### Maximum shift of a host atom, defect formation energy and outward shift of the neighbours of point defects in crystals that contain antimony

We calculated the maximum shift of a host atom, defect formation energy and outward shift of the neighbours of 10 point defects in crystals that contain antimony. The method was PET-OMAD-S, and the runs were done in UPET.

```
crystal      crystal structure                                                                  defect  max. shift of a host atom (Å)  defect formation energy (eV)  mean outward shift of neighbours (Å)
Ga3SbAsP                  P3m1                                            As vacancy, cell of 23 atoms                          1.604                          2.58                                 -0.49
GeSb2Te2Se2                  –                              Sb-on-Ge antisite, sheet, cell of 28 atoms                          0.142                          0.09                                  0.12
ZrGeSb                  P4/nmm                                            Zr vacancy, cell of 23 atoms                          0.134                          3.98                                 -0.04
Mg3Sb2                   P-3m1  Sb vacancy, −1.5% biaxial strain in the (0001) plane, cell of 44 atoms                          0.546                          0.83                                 -0.02
GaIn2Sb3                  P3m1                    Sb vacancy (next to 3 Ga and 1 In), cell of 23 atoms                          1.069                          2.40                                 -0.12
GeBiSbTe4                    –                                     Ge vacancy, sheet, cell of 27 atoms                          0.317                          1.40                                 -0.28
Y8SbAs3Te4                R-3m                                            As vacancy, cell of 31 atoms                          0.046                          4.18                                  0.02
SrZn2Sb2                 P-3m1                                            Sb vacancy, cell of 29 atoms                          0.899                          2.18                                 -0.34
Sb2TeSe2                     –                              Se-on-Te antisite, sheet, cell of 35 atoms                          0.039                         -0.21                                 -0.02
Bi2Sb2Te5S                  P1                       Sb-on-Te antisite (site 1 of 5), cell of 30 atoms                          0.126                          0.43                                 -0.10
```

The maximum shift of a host atom and the outward shift of the neighbours tend to go opposite ways. A larger maximum shift of a host atom usually comes with a smaller outward shift of the neighbours. There can be exceptions. Not every pair follows this. For the Sb-on-Ge antisite in GeSb2Te2Se2, the maximum shift of a host atom is 0.142 Å, above the 0.039 Å of the Se-on-Te antisite in Sb2TeSe2. But the outward shift of the neighbours of the Sb-on-Ge antisite in GeSb2Te2Se2 is 0.12 Å, which is larger than the -0.02 Å of the Se-on-Te antisite in Sb2TeSe2.

These are neutral defects. Their energies count atoms as exchanged with the pure elements.